For 8 sheets that contain oxygen, I calculated the mean nearest-neighbour distance, effective electron mass and minimum direct gap with LAK in VASP 6.6.1, and the results are in the table below.

```
crystal	mean nearest-neighbour distance (Å)	electron mass (mₑ)	minimum direct gap (eV)
CdSn3O4	2.18	2.8	1.41
MgSn3O4	2.10	1.5	2.75
MoO3	1.76	0.8	3.51
ScAlO3	1.92	0.7	2.70
AlInO3	1.98	0.5	2.09
W3MoO8	2.04	0.4	2.08
AlGaO3	1.83	0.4	2.91
SrBiO2F	2.28	0.2	1.91
```

There is a tendency for a larger mean nearest-neighbour distance to come with a smaller minimum direct gap. MgSn3O4 and AlInO3 go the other way. The mean nearest-neighbour distance is 2.10 Å for MgSn3O4 and 1.98 Å for AlInO3, so larger for MgSn3O4, but the minimum direct gap of MgSn3O4 is larger, 2.75 eV against 2.09 eV. Looking at mean nearest-neighbour distance, SrBiO2F comes out highest at 2.28 Å and MoO3 lowest at 1.76 Å.